# Table of calculated formation energies for crystals of four elements

Calculations with SIESTA 5.4.2 at the PBEsol level yielded the formation energies reported below for 7 crystals of four elements. Unlike the other columns, the mean atomic mass was obtained from the formula rather than from the calculations.

| crystal | formation energy (eV/atom) | mean atomic mass (u) |
|---|---|---|
| K2Na4MnCl8 (I4/mmm) | −1.852 | 33.91 |
| Y2Sc4InN7 (I4mm) | −1.884 | 40.75 |
| Ti4VCN4 (Immm) | −1.812 | 31.04 |
| BaScGeH (P-6m2) | −0.683 | 63.98 |
| CsNaSn2Cl6 (P4/mmm) | −1.477 | 60.60 |
| Ca2TiVO6 (P4/mmm) | −3.147 | 27.50 |
| Mg2Zn2SeS3 (P1) | −1.061 | 44.32 |

The highest formation energy in the table is found for BaScGeH, at −0.683 eV/atom, and the lowest for Ca2TiVO6, at −3.147 eV/atom. Across the table, the mean atomic mass generally follows the formation energy: where the formation energy is higher, the mean atomic mass is usually higher too. For Ti4VCN4 and Y2Sc4InN7 the tendency does not hold. With −1.812 eV/atom, the formation energy of Ti4VCN4 is higher than the −1.884 eV/atom of Y2Sc4InN7, yet its mean atomic mass, 31.04 u, is lower than 40.75 u.